### Crystals that contain scandium, calculated elastic constant C11, bulk modulus and formation energy

Below are elastic constant C11, bulk modulus and formation energy of 12 crystals that contain scandium. All values were calculated with MACE-MPA-0 in MACE.

<table>
<tr><th>crystal</th><th>structure</th><th>C11 (GPa)</th><th>bulk modulus (GPa)</th><th>formation energy (eV/atom)</th></tr>
<tr><td>ScInPdPt</td><td>F-43m</td><td>126.34</td><td>120</td><td>-0.9024</td></tr>
<tr><td>Sc2TiInO6</td><td>R3</td><td>247.12</td><td>156</td><td>-3.0130</td></tr>
<tr><td>ScGaO3</td><td>R32</td><td>304.91</td><td>177</td><td>-2.7941</td></tr>
<tr><td>Sc2GaIn2N5</td><td>R3m</td><td>323.89</td><td>174</td><td>-0.6418</td></tr>
<tr><td>SrSc2PbO6</td><td>P4/mmm</td><td>218.30</td><td>125</td><td>-2.5319</td></tr>
<tr><td>LaScB2O6</td><td>R-3</td><td>235.35</td><td>128</td><td>-3.2300</td></tr>
<tr><td>Sc4AlN5</td><td>R-3m</td><td>423.93</td><td>209</td><td>-1.7837</td></tr>
<tr><td>Sc3InN4</td><td>Pm-3m</td><td>361.51</td><td>190</td><td>-1.3857</td></tr>
<tr><td>Y3ScB8</td><td>P6/mmm</td><td>390.22</td><td>167</td><td>-0.6191</td></tr>
<tr><td>ScZn2Al3O8</td><td>R-3m</td><td>300.60</td><td>180</td><td>-2.8047</td></tr>
<tr><td>ScNiP</td><td>half-Heusler</td><td>214.77</td><td>139</td><td>-1.0327</td></tr>
<tr><td>Sc2AsS</td><td>R-3m</td><td>162.34</td><td>85</td><td>-1.6420</td></tr>
</table>

The elastic constant C11 and the bulk modulus tend to rise together: a higher elastic constant C11 mostly comes with a higher bulk modulus. Y3ScB8 does not fit this trend. Its elastic constant C11 is higher than that of ScZn2Al3O8 (390.22 GPa against 300.60 GPa), yet its bulk modulus is lower (167 GPa against 180 GPa).

Bulk modulus ranges from 85 GPa for Sc2AsS to 209 GPa for Sc4AlN5. Averaged over the 3 crystals that contain nitrogen, the bulk modulus is 191 GPa. The remaining crystals average 142 GPa. Not every crystal here is known to be makeable. Calculations of this kind cannot settle that, and some of these crystals exist only on paper.